Data brief: volume per atom and density of crystals that contain titanium

The table lists the volume per atom and density of 7 crystals that contain titanium, calculated with PBE in VASP 6.6.1. Mean atomic masses are taken from the formulae, not from the calculations.

<table>
<tr><th>crystal</th><th>structure</th><th>mean atomic mass (u)</th><th>volume per atom (Å³)</th><th>density (g/cm³)</th></tr>
<tr><td>Na4TiO3</td><td>I4/mcm</td><td>23.48</td><td>12.68</td><td>3.07</td></tr>
<tr><td>Ti3S2</td><td>R32</td><td>41.54</td><td>16.56</td><td>4.17</td></tr>
<tr><td>TiC3</td><td>P6_3/mmc</td><td>20.98</td><td>9.92</td><td>3.51</td></tr>
<tr><td>BaTiO3</td><td>Cm</td><td>46.64</td><td>13.53</td><td>5.72</td></tr>
<tr><td>BaTiH3</td><td>cubic perovskite</td><td>37.64</td><td>13.98</td><td>4.47</td></tr>
<tr><td>Ti4C3</td><td>P4/mmm</td><td>32.50</td><td>16.16</td><td>3.34</td></tr>
<tr><td>TiB2</td><td>F-43m</td><td>23.16</td><td>9.35</td><td>4.11</td></tr>
</table>

The volume per atom of Ti3S2 is the largest in the table, at 16.56 Å³, and that of TiB2 the smallest, at 9.35 Å³. On the whole, the mean atomic mass rises with the volume per atom. For Ti4C3 and BaTiO3 the order is different: Ti4C3 has the larger volume per atom (16.16 Å³ versus 13.53 Å³), while its mean atomic mass (32.50 u) is lower than that of BaTiO3 (46.64 u).